**Crystals that contain gallium: shear modulus, volume per atom and Debye temperature**

Calculations with PET-OMat-S in UPET gave the shear modulus, volume per atom and Debye temperature of 16 crystals that contain gallium, which are collected in the table.

```
crystal               shear modulus (GPa)  volume per atom (Å³)  elastic Debye temperature (K)
Al2GaN3 (I4/mmm)                   170.63                  8.86                         914.20
AlGaFe4O8 (F-43m)                   69.59                 10.57                         563.13
AlGaNiPd (P4mm)                     45.07                 13.50                         332.96
GaCu6Sn (P-6m2)                     40.29                 13.53                         301.24
Al5GaAs3N3 (P3m1)                   45.12                 16.31                         439.91
AlGa6As4N3 (R3m)                    38.72                 18.25                         346.99
Ga7As2P3N2 (Imm2)                   52.29                 18.66                         409.87
YGaAu (P6_3/mmc)                    41.24                 21.11                         252.68
SrAlGa3 (I-4m2)                     17.40                 21.72                         224.76
Ce2GaSb4As (Cmmm)                   17.95                 25.04                         176.55
Al3GaSbAs3 (Imm2)                   35.80                 25.20                         333.23
AlGa2In3Te6 (Cm)                    17.23                 28.74                         181.78
GaIn6SbAs6 (R3m)                    25.92                 29.71                         236.40
AlGaIn2Sb2As2 (Pmm2)                25.83                 29.77                         242.49
AlGaIn2Sb3As (Pmm2)                 23.64                 31.52                         226.99
Al2GaInSb4 (P-42m)                  25.16                 31.68                         240.81
```

The data show that a higher Debye temperature is usually found alongside a higher shear modulus. Compared with Al3GaSbAs3, YGaAu has a higher shear modulus, 41.24 GPa against 35.80 GPa. Its Debye temperature, however, is lower: 252.68 K against 333.23 K. Likewise, AlGaNiPd has the higher shear modulus when compared with AlGa6As4N3, with 45.07 GPa against 38.72 GPa. Its Debye temperature is nevertheless lower: 332.96 K for AlGaNiPd and 346.99 K for AlGa6As4N3.